Using MACE 0.3.16, the maximum zone-centre phonon frequency without LO shift, mean nearest-neighbour distance and bulk modulus of the 9 crystals of space group Amm2 that contain nitrogen collected in this table were computed with MACE-MPA-0. The mean atomic mass is not a calculated result but follows directly from the chemical formula.

| crystal | max. phonon at Γ, no LO shift (cm⁻¹) | mean atomic mass (u) | mean nearest-neighbour distance (Å) | bulk modulus (GPa) |
|---|---|---|---|---|
| TaMo2CN2 | 594.05 | 68.8 | 2.184 | 402 |
| TaW2CN2 | 535.77 | 98.1 | 2.182 | 394 |
| TiTaN2 | 554.03 | 64.2 | 2.180 | 327 |
| Al4P3N | 548.44 | 26.9 | 2.157 | 98 |
| Ti3MoCN3 | 608.23 | 36.7 | 2.092 | 241 |
| TaCr2CN2 | 498.01 | 54.2 | 2.076 | 260 |
| Ti4V4CN7 | 596.94 | 31.6 | 2.056 | 264 |
| Ga3InAsN3 | 499.71 | 55.1 | 2.045 | 91 |
| GePN3 | 1001.20 | 29.1 | 1.701 | 173 |

With 402 GPa, TaMo2CN2 shows the highest bulk modulus in the table, while the lowest bulk modulus, 91 GPa, belongs to Ga3InAsN3. In most cases, a larger mean nearest-neighbour distance goes together with a higher bulk modulus. This does not hold for Al4P3N compared with Ti4V4CN7. With a larger mean nearest-neighbour distance, 2.157 Å versus 2.056 Å, Al4P3N nonetheless has a lower bulk modulus, 98 GPa versus 264 GPa.